The table below gives the effective electron mass, effective hole mass and formation energy of 9 crystals that contain sulfur. All values were calculated with PBEsol in VASP.

```
crystal     structure  electron mass (mₑ)  hole mass (mₑ)  formation energy (eV/atom)
Cd4HgS5        P6_3mc                0.08             0.3                     -0.5294
Cd8TeSe4S3        R3m                0.06             0.2                     -0.5417
GaCd2CuS4       I-42m                0.10             0.4                     -0.5945
Cd5SeS4          Imm2                0.10             0.3                     -0.6048
Zn5Te2S3           C2                0.12             0.3                     -0.6121
LiAgS            Pnma                0.35             1.2                     -0.6203
Zn5Cd3S8         P3m1                0.15             0.5                     -0.7125
BaNa2S2         P-3m1                0.29             1.0                     -1.4972
Ba2Hf2S3O3       Fmmm                0.27             0.7                     -2.5918
```

Of the crystals in the table, LiAgS has the largest effective electron mass (0.35 mₑ) and Cd8TeSe4S3 the smallest (0.06 mₑ). As a rule, the effective hole mass is larger where the effective electron mass is larger, though the rule is not strict. The tendency does not hold for Zn5Te2S3 and GaCd2CuS4. With 0.12 mₑ against 0.10 mₑ, Zn5Te2S3 has the larger effective electron mass, but with 0.3 mₑ against 0.4 mₑ, its effective hole mass is smaller.